Maximum zone-centre phonon frequency without LO shift, longitudinal speed of sound, Debye temperature and minimum optical phonon frequency of crystals that contain cobalt

Below you'll find the maximum zone-centre phonon frequency without LO shift, longitudinal speed of sound, Debye temperature and minimum optical phonon frequency of 12 crystals that contain cobalt. Everything was calculated in LAMMPS at the EAM level.

| crystal | structure | max. phonon at Γ, no LO shift (cm⁻¹) | longitudinal speed of sound (km/s) | elastic Debye temperature (K) | min. optical phonon at Γ (cm⁻¹) |
|---|---|---|---|---|---|
| Fe3Co3Pt2 | Pmmm | 275 | 4.3 | 265.53 | 90 |
| CoCuAg2 | P4mm | 238 | 4.3 | 281.19 | 91 |
| Fe3CoNiPt | Amm2 | 284 | 4.3 | 276.77 | 124 |
| Fe3Co2Pt7 | P-4m2 | 227 | 4.4 | 281.81 | 63 |
| Co2CuPt | Cm | 286 | 4.4 | 299.89 | 99 |
| Co6PdPt | P4/mmm | 278 | 4.8 | 329.77 | 104 |
| Co2NiPd2 | R3m | 289 | 4.9 | 339.57 | 63 |
| Co3Pd | Cmmm | 290 | 5.1 | 358.93 | 95 |
| AlCoAg | P3m1 | 277 | 5.2 | 345.49 | 89 |
| Co2NiCu | R3m | 311 | 5.3 | 410.97 | 91 |
| Co3NiCu2 | C2/m | 308 | 5.3 | 407.35 | 128 |
| Fe3Co | Immm | 319 | 5.9 | 447.75 | 107 |

Roughly speaking, crystals with a higher Debye temperature tend to have a higher longitudinal speed of sound too. It doesn't hold for Co3Pd compared with AlCoAg. Its Debye temperature is higher (358.93 K against 345.49 K), yet its longitudinal speed of sound, at 5.1 km/s, is lower than that of AlCoAg, at 5.2 km/s. The 5 crystals that contain platinum have a mean longitudinal speed of sound of 4.4 km/s, the rest 5.1 km/s.